Using PBEsol in VASP, we obtained the Young's modulus, mean nearest-neighbour distance, maximum zone-centre phonon frequency without LO shift and bulk modulus of 7 crystals that contain molybdenum. The table shows them.

\begin{tabular}{lrrrrr}
\hline
crystal & structure & Young's modulus (GPa) & mean nearest-neighbour distance (Å) & max. phonon at Γ, no LO shift (cm⁻¹) & bulk modulus (GPa) \\
\hline
TaMoN2 & P-3m1 & 567 & 2.186 & 601.74 & 364.4 \\
HfTi2MoN4 & Pmm2 & 419 & 2.131 & 696.20 & 307.2 \\
CaMoN2 & P6\_3/mmc & 395 & 2.187 & 752.38 & 236.8 \\
NbMoSi4 & C2/m & 371 & 2.625 & 395.18 & 199.8 \\
TiMo & Cmmm & 127 & 2.638 & 237.46 & 190.1 \\
MoSb & WC type & 204 & 2.711 & 256.43 & 156.3 \\
Sr2CaMoO6 & Fm-3m & 104 & 2.137 & 845.04 & 126.5 \\
\hline
\end{tabular}

The largest mean nearest-neighbour distance in the table belongs to MoSb (2.711 Å). The smallest mean nearest-neighbour distance belongs to HfTi2MoN4 (2.131 Å). A trend links the two properties. When the maximum zone-centre phonon frequency without LO shift is higher, the mean nearest-neighbour distance is usually smaller. Compare CaMoN2 with TaMoN2. The maximum zone-centre phonon frequency without LO shift of CaMoN2 is higher, at 752.38 cm⁻¹ against 601.74 cm⁻¹. But its mean nearest-neighbour distance is larger, at 2.187 Å against 2.186 Å.